### Minimum direct gap, surface energy, mean nearest-neighbour distance and ionisation energy of films that contain phosphorus: calculated values

Calculations with r2SCAN+D3(BJ) in the unnamed code gave the minimum direct gap, surface energy, mean nearest-neighbour distance and ionisation energy of 13 films that contain phosphorus, which the table reports.

```json
[
  {"crystal": "Ca2PN3(001)", "crystal structure": "Cmce", "film": "16.8 Å", "minimum direct gap (eV)": 3.011, "surface energy (J/m²)": 1.53, "mean nearest-neighbour distance (Å)": 1.880, "ionisation energy (eV)": 4.269},
  {"crystal": "GaAlP2(110)", "crystal structure": "I-42d", "film": "3.9 Å", "minimum direct gap (eV)": 2.568, "surface energy (J/m²)": 0.91, "mean nearest-neighbour distance (Å)": 2.278, "ionisation energy (eV)": 6.054},
  {"crystal": "Al2GaAsP2(010)", "crystal structure": "Imm2", "film": "7.8 Å", "minimum direct gap (eV)": 2.037, "surface energy (J/m²)": 1.07, "mean nearest-neighbour distance (Å)": 2.347, "ionisation energy (eV)": 5.680},
  {"crystal": "ZnP2(100)", "crystal structure": "Pna2_1", "film": "18.4 Å", "minimum direct gap (eV)": 1.857, "surface energy (J/m²)": 0.80, "mean nearest-neighbour distance (Å)": 2.221, "ionisation energy (eV)": 5.178},
  {"crystal": "LiZnP(110)", "crystal structure": "half-Heusler", "film": "10.2 Å", "minimum direct gap (eV)": 1.710, "surface energy (J/m²)": 0.92, "mean nearest-neighbour distance (Å)": 2.410, "ionisation energy (eV)": 4.195},
  {"crystal": "BeSnP2(110)", "crystal structure": "I-42d", "film": "3.8 Å", "minimum direct gap (eV)": 1.641, "surface energy (J/m²)": 0.96, "mean nearest-neighbour distance (Å)": 2.191, "ionisation energy (eV)": 5.654},
  {"crystal": "In6SbAs2P3(10-10)", "crystal structure": "P31m", "film": "6.5 Å", "minimum direct gap (eV)": 1.558, "surface energy (J/m²)": 0.69, "mean nearest-neighbour distance (Å)": 2.565, "ionisation energy (eV)": 5.379},
  {"crystal": "BaCdPF(100)", "crystal structure": "P4/nmm", "film": "13.1 Å", "minimum direct gap (eV)": 1.472, "surface energy (J/m²)": 0.89, "mean nearest-neighbour distance (Å)": 2.593, "ionisation energy (eV)": 3.693},
  {"crystal": "GaIn2AsP2(010)", "crystal structure": "Cc", "film": "6.2 Å", "minimum direct gap (eV)": 1.154, "surface energy (J/m²)": 0.86, "mean nearest-neighbour distance (Å)": 2.413, "ionisation energy (eV)": 5.435},
  {"crystal": "Al2SbP(11-20)", "crystal structure": "R3m", "film": "18.5 Å", "minimum direct gap (eV)": 1.144, "surface energy (J/m²)": 0.76, "mean nearest-neighbour distance (Å)": 2.428, "ionisation energy (eV)": 4.918},
  {"crystal": "GaInAsP(11-20)", "crystal structure": "R3m", "film": "6.2 Å", "minimum direct gap (eV)": 1.032, "surface energy (J/m²)": 0.88, "mean nearest-neighbour distance (Å)": 2.406, "ionisation energy (eV)": 5.334},
  {"crystal": "AlGa4P5(100)", "crystal structure": "Imm2", "film": "5.8 Å", "minimum direct gap (eV)": 0.971, "surface energy (J/m²)": 1.16, "mean nearest-neighbour distance (Å)": 2.329, "ionisation energy (eV)": 5.689},
  {"crystal": "Ga3Sb2P(010)", "crystal structure": "Imm2", "film": "18.7 Å", "minimum direct gap (eV)": 0.690, "surface energy (J/m²)": 0.70, "mean nearest-neighbour distance (Å)": 2.451, "ionisation energy (eV)": 4.706}
]
```

Ordering the crystals by mean nearest-neighbour distance shows that the surface energy is generally lower where the mean nearest-neighbour distance is larger. The tendency does not hold for LiZnP(110) compared with ZnP2(100). Although the mean nearest-neighbour distance of LiZnP(110) is larger, at 2.410 Å against 2.221 Å, its surface energy of 0.92 J/m² is higher than the 0.80 J/m² of ZnP2(100). Ca2PN3(001) shows the highest surface energy in the table, 1.53 J/m². The lowest surface energy, 0.69 J/m², belongs to In6SbAs2P3(10-10). Averaged over the 3 crystals that contain antimony, the surface energy is 0.72 J/m². For the remaining crystals it is 1.00 J/m².